## Crystals of four elements compared by density, volume per atom and net spin moment per atom

Here 15 crystals of four elements appear with their density, volume per atom and net spin moment per atom, each computed with PBEsol using VASP 6.6.1.

```
crystal,structure,density (g/cm³),volume per atom (Å³),net moment per atom (μB)
ZnCo3PdPt3,P4mm,14.8,13.122,0.836
Na2MnCoO4,I-4m2,4.8,9.663,0.511
LaEuV2O8,I-4m2,5.0,14.397,0.500
KRuSn2O6,P4/mmm,6.1,12.983,0.500
Ba2LuRuO6,Fm-3m,7.7,13.914,0.290
LaCoAuGe2,I-4m2,9.7,18.498,0.274
TiSnPbC,P3m1,7.8,20.413,0.263
LaCeCo2Si2,P4mm,6.9,18.269,0.240
AlGaOs4O8,F-43m,10.6,11.008,0.186
CaMg9FeCo,P-6m2,2.5,20.879,0.178
CoIr5Si2Ge,Pm,15.6,13.582,0.168
Li2CoNiO4,Imma,5.0,8.084,0.125
ZnCuGe2O6,R3,6.2,9.867,0.100
Hf2TiVO8,C222,6.5,12.389,0.083
KCeIrO4,I4mm,7.8,13.322,0.026
```

CaMg9FeCo has the largest volume per atom in the table, 20.879 Å³, and Li2CoNiO4 the smallest, 8.084 Å³. Knowing the volume per atom tells us little about the density here. Density is the ratio of mean atomic mass to volume per atom. Taking the mass in u and the volume in Å³, we multiply the ratio by 1.6605 to get g/cm³.